# The densities of states near the Fermi level of crystals of three elements

The table below gives the densities of states near the Fermi level of 13 crystals of three elements, calculated with LDA in SIESTA. Keep in mind that the structures were not relaxed with the same method: the relaxation was done with PBE. The mean atomic mass in the table is not a calculated result. It follows directly from the chemical formula.

```
crystal,structure,mean atomic mass (u),DOS within 0.2 eV of the Fermi level (states/eV per atom)
Al3CuPt,P3m1,67.91,0.20
TiCu2W,Pmm2,89.70,0.81
TlCu2Te2,I4/mmm,117.33,0.35
HfFeGe,P-62m,102.32,0.75
Mn2CoSn,F-43m,71.88,1.53
Ti2NCl,P-6m2,36.30,0.50
MnFeNi2,P4/mmm,57.04,0.96
NiCuMo,P3m1,72.73,1.13
Al4CuAg,P4/mmm,46.56,0.33
WMoN2,Imm2,76.95,0.53
In3Cu2Ag5,Pm,101.09,0.33
CoNiGe2,Pmc2_1,65.72,0.40
BaNi2As2,C2/m,80.91,0.75
```

The density of states near the Fermi level runs from 0.20 states/eV per atom for Al3CuPt up to 1.53 states/eV per atom for Mn2CoSn. Knowing the density of states near the Fermi level of a crystal here tells you little about its mean atomic mass.